Effective electron mass and band gap of crystals of three elements

The table lists the effective electron mass and band gap of 11 crystals of three elements, calculated with PBEsol in GPAW. Values of the mean atomic mass were obtained from the formula, not from the calculations.

```
crystal         structure  electron mass (mₑ)  band gap (eV)  mean atomic mass (u)
NbAlO4            P-42_1m               2.347          2.710                  30.6
TiSnO4                 Cc               3.869          3.862                  38.4
Y3ScO6                 R3               0.660          4.546                  40.8
NaInCl4              R-3m               0.428          1.741                  46.6
CsSrF3   cubic perovskite               0.456          6.286                  55.5
TaVS5              P2_1/m               1.467          0.508                  56.0
ScBiO3                R3c               0.711          3.064                  60.4
GaIn3S4                Pm               0.259          1.082                  67.8
AuReO4             I4_1/a               0.539          0.844                  74.5
Lu2AsN               P3m1               0.264          0.825                 109.7
Cs2HgI4              P2_1               0.417          2.017                 139.1
```

A higher mean atomic mass is mostly accompanied by a smaller effective electron mass in this table. Compared with NaInCl4, ScBiO3 has a higher mean atomic mass (60.4 u against 46.6 u) and nevertheless a larger effective electron mass (0.711 mₑ against 0.428 mₑ). The mean effective electron mass is 1.625 mₑ over the 5 entries that contain oxygen and 0.548 mₑ over all other entries.